Using the unnamed code with r2SCAN, the volume per atom and minimum optical phonon frequency were calculated for 10 crystals that contain indium, and the results are collected below.

| crystal | structure | volume per atom (Å³) | min. optical phonon at Γ (cm⁻¹) |
|---|---|---|---|
| In2Cu | P4/mmm | 21.10 | 67.61 |
| Al3InN4 | Amm2 | 11.63 | 136.58 |
| YSc2InN4 | R3m | 12.49 | 101.46 |
| AlIn5N6 | Pmm2 | 14.62 | 67.94 |
| AlGaInSb3 | Imm2 | 31.08 | 46.85 |
| AlIn | R-3m | 21.32 | 52.13 |
| In6SbP5 | P3m1 | 27.23 | 27.72 |
| MgAlInO4 | R3m | 11.13 | 124.17 |
| In3AsP2 | P3m1 | 26.64 | 44.65 |
| In2PN | P-4m2 | 20.23 | 89.80 |

Volume per atom and minimum optical phonon frequency broadly run against each other in this set, with a larger volume per atom usually matched by a lower minimum optical phonon frequency. Al3InN4 and MgAlInO4 run against this tendency. The volume per atom of Al3InN4 is larger (11.63 Å³ against 11.13 Å³), yet its minimum optical phonon frequency is higher (136.58 cm⁻¹ against 124.17 cm⁻¹). The 4 crystals that contain nitrogen have a mean volume per atom of 14.74 Å³, compared with 23.08 Å³ for the rest. Not all of the crystals considered here are necessarily obtainable, as calculations of this kind cannot show this. Some exist only as computed structures.